We calculate band gaps for 12 crystals of space group I-4m2 with rSCAN, using VASP 6.6.1, and list them below. The crystal structures come from an earlier relaxation with PBE. The formula alone fixes the mean atomic mass, so no calculation enters that column.

| crystal | band gap (eV) | mean atomic mass (u) |
|---|---|---|
| NaAlH4 | 2.68 | 9.0 |
| AlGa4N5 | 2.37 | 37.6 |
| AlTlH4 | 2.71 | 39.2 |
| AlGa4P5 | 1.89 | 46.1 |
| TiSnS4 | 0.65 | 49.1 |
| TiMoN | 0.00 | 52.6 |
| Al3SbAs2 | 1.48 | 58.8 |
| Al3Sb2P | 1.14 | 59.2 |
| Al3Ga2As5 | 1.42 | 59.5 |
| AlGa4As5 | 0.86 | 68.0 |
| MnCuSb | 0.00 | 80.1 |
| AlGa4Sb5 | 0.32 | 91.5 |

Going down the group, each step reduces the band gap: AlGa4N5 2.37 eV, AlGa4P5 1.89 eV, AlGa4As5 0.86 eV, AlGa4Sb5 0.32 eV. As a rule, where the band gap is larger, the mean atomic mass is lower. Exceptions exist, among them AlGa4As5 and TiMoN. The band gap of AlGa4As5 is larger (0.86 eV versus 0.00 eV), while its mean atomic mass is higher (68.0 u versus 52.6 u). The mean band gap is 1.65 eV for the 9 crystals that contain aluminium and 0.22 eV for all others.